The density, volume per atom and band gap given here for 6 crystals that contain lithium were calculated, with LDA as the method and GPAW 26.7.0 as the code.

```
crystal	density (g/cm³)	volume per atom (Å³)	band gap (eV)
LiMgBi (half-Heusler)	5.39	24.682	0.679
LiIr (WC type)	12.86	12.862	0.000
CsLiBr2 (P4/mmm)	3.48	35.776	3.000
LiInSe2 (I4/mcm)	5.30	21.924	1.125
LiMgAs (half-Heusler)	3.13	18.787	1.251
LiZnSb (half-Heusler)	5.38	19.959	0.790
```

In most cases, the crystal with the larger band gap has the lower density. An example that does not fit is CsLiBr2, whose band gap (3.000 eV) is larger than that of LiMgAs (1.251 eV), although its density (3.48 g/cm³) is higher than that of LiMgAs (3.13 g/cm³). The density ranges from 3.13 g/cm³ for LiMgAs to 12.86 g/cm³ for LiIr. Volumes calculated with LDA are usually slightly smaller than measured ones, which makes the densities slightly too high.